The table lists the minimum direct gap and density of 15 crystals that contain arsenic. All values were calculated with PBE in VASP 6.6.1.

| crystal | structure | minimum direct gap (eV) | density (g/cm³) |
|---|---|---|---|
| Au2AsPO8 | C2 | 1.7 | 5.454 |
| Ga3InAs3P | Pmm2 | 0.2 | 4.936 |
| Ga6AsN5 | P31m | 0.8 | 5.848 |
| As4TeSeO4 | C2/m | 0.4 | 4.933 |
| Bi3AsO7 | P-1 | 2.2 | 8.324 |
| AlGa7As5P3 | Cm | 0.7 | 4.513 |
| TaAsO5 | Pnma | 3.1 | 4.885 |
| B2SbAs | R3m | 1.3 | 5.591 |
| Al4AsP3 | P-43m | 1.3 | 2.663 |
| AlIn3As3P | Pm | 0.2 | 4.802 |
| Li2Pd4BiAsO8 | P4mm | 0.8 | 6.699 |
| K2Sn2SbAs | P3m1 | 0.4 | 4.013 |
| Al3In3AsP5 | Pmm2 | 1.2 | 3.797 |
| AlGa3As2P2 | P3m1 | 0.8 | 4.183 |
| ScGaInAs3 | P3m1 | 0.2 | 4.580 |

Looking at the density and the minimum direct gap together, we find no clear relation between them. The density of Ga3InAs3P (4.936 g/cm³) is close to that of TaAsO5 (4.885 g/cm³). The minimum direct gap is not close, though. It is 0.2 eV for Ga3InAs3P and 3.1 eV for TaAsO5.